Calculated volume per atom and density of states near the Fermi level of crystals of space group P-6m2 that contain rhodium

For 10 crystals of space group P-6m2 that contain rhodium, the table gives the volume per atom and density of states near the Fermi level as calculated with PBEsol in Quantum ESPRESSO 7.5. The mean atomic mass is not computed but derived from the chemical formula.

```
crystal,mean atomic mass (u),volume per atom (Å³),DOS within 0.2 eV of the Fermi level (states/eV per atom)
PtRh3,125.95,14.0,1.8
RhRu3,101.53,13.4,0.8
RhRu5,101.38,13.3,0.9
RhRu9,101.25,13.3,0.8
NiRh5,95.54,13.1,1.8
NiRh3,91.86,12.9,1.8
Cu6PtRh,84.91,12.1,0.6
Cu6RhIr,84.55,12.0,0.9
Co3Rh,69.93,11.4,1.0
AlCu6Rh,63.90,11.9,0.4
```

A larger volume per atom mostly goes with a higher mean atomic mass. Compared with Co3Rh, AlCu6Rh has the larger volume per atom (11.9 Å³ against 11.4 Å³), yet its mean atomic mass is lower, at 63.90 u against 69.93 u. Of all entries, PtRh3 has the largest volume per atom and Co3Rh the smallest volume per atom, with 14.0 Å³ and 11.4 Å³. Crystals that contain copper (3 in the table) average 12.0 Å³ in volume per atom, the others 13.1 Å³.